Calculations with MEAM in LAMMPS 22 Jul 2025 were carried out for 11 crystals of two elements. The table lists the resulting minimum optical phonon frequency, elastic constant C11 and elastic constant C12.

| crystal | structure | min. optical phonon at Γ (cm⁻¹) | C11 (GPa) | C12 (GPa) |
|---|---|---|---|---|
| Mn3Co5 | Im-3m | -57.6 | 184.27 | 181.6 |
| FePd | P3m1 | 61.6 | 276.72 | 165.2 |
| MnCo7 | P4/mmm | 73.4 | 216.63 | 181.0 |
| Ti5Co11 | P4mm | 82.2 | 247.64 | 144.3 |
| MnCo3 | P-6m2 | 96.1 | 291.58 | 139.5 |
| Co5Pd | P4/mmm | 97.4 | 360.45 | 133.3 |
| Co4Pd | I4/mmm | 113.9 | 370.02 | 141.8 |
| CoCu | WC type | 128.6 | 297.35 | 152.3 |
| CoPt | WC type | 130.3 | 373.21 | 201.1 |
| Ni8W | I4/mmm | 159.8 | 391.00 | 116.6 |
| SiC | wurtzite | 256.8 | 471.54 | 219.8 |

- A higher elastic constant C11 mostly went together with a higher minimum optical phonon frequency.
- FePd and MnCo7 went against this trend. FePd had the higher elastic constant C11 of the two (276.72 GPa against 216.63 GPa), yet its minimum optical phonon frequency was lower: 61.6 cm⁻¹ against 73.4 cm⁻¹.
- Of all entries, SiC had the highest minimum optical phonon frequency (256.8 cm⁻¹) and Mn3Co5 the lowest (-57.6 cm⁻¹).
- A mean minimum optical phonon frequency of 37.3 cm⁻¹ was found for the 3 crystals that contain manganese, compared with 128.8 cm⁻¹ for the remainder.

Where the table listed a negative phonon frequency, this stood for an imaginary frequency. The structure in question was therefore not stable as given.